**Films with (10-10) faces, calculated mean nearest-neighbour distance and surface energy**

We ran PET-OMat-S calculations in UPET for 17 films with (10-10) faces. The table shows the resulting mean nearest-neighbour distance and surface energy.

\begin{tabular}{lrrrr}
\hline
crystal & crystal structure & film & mean nearest-neighbour distance (Å) & surface energy (J/m²) \\
\hline
BN(10-10) & wurtzite & 8.8 Å & 1.50 & 2.03 \\
CoF3(10-10) & R-3c & 4.4 Å & 1.84 & 0.22 \\
Ta2NbC3(10-10) & P-3m1 & 13.7 Å & 2.14 & 3.05 \\
YSc2N3(10-10) & P-3m1 & 11.2 Å & 2.15 & 2.64 \\
InNi3(10-10) & P6\_3/mmc & 4.6 Å & 2.43 & 1.26 \\
Co(10-10) & P6\_3/mmc & 6.5 Å & 2.44 & 2.28 \\
CdS(10-10) & wurtzite & 7.3 Å & 2.49 & 0.30 \\
Al3Ga3Sb3As2P(10-10) & P31m & 18.8 Å & 2.50 & 0.42 \\
NiPt(10-10) & R-3m & 6.3 Å & 2.53 & 2.10 \\
CuPt(10-10) & R-3m & 6.3 Å & 2.58 & 1.83 \\
IrRu(10-10) & P-3m1 & 7.0 Å & 2.63 & 2.67 \\
Tc(10-10) & hcp & 9.4 Å & 2.65 & 2.53 \\
Ir(10-10) & hcp & 9.4 Å & 2.68 & 2.18 \\
Zn(10-10) & hcp & 9.1 Å & 2.71 & 0.50 \\
TaAl(10-10) & R-3m & 5.9 Å & 2.75 & 1.76 \\
In3Ag2(10-10) & P-3m1 & 8.3 Å & 2.87 & 0.51 \\
CaCdPb(10-10) & P-62m & 6.7 Å & 3.10 & 0.66 \\
\hline
\end{tabular}

The highest surface energy in the table belongs to Ta2NbC3(10-10), at 3.05 J/m². The lowest belongs to CoF3(10-10), at 0.22 J/m². In these crystals, surface energy and mean nearest-neighbour distance do not appear to be related in any clear way.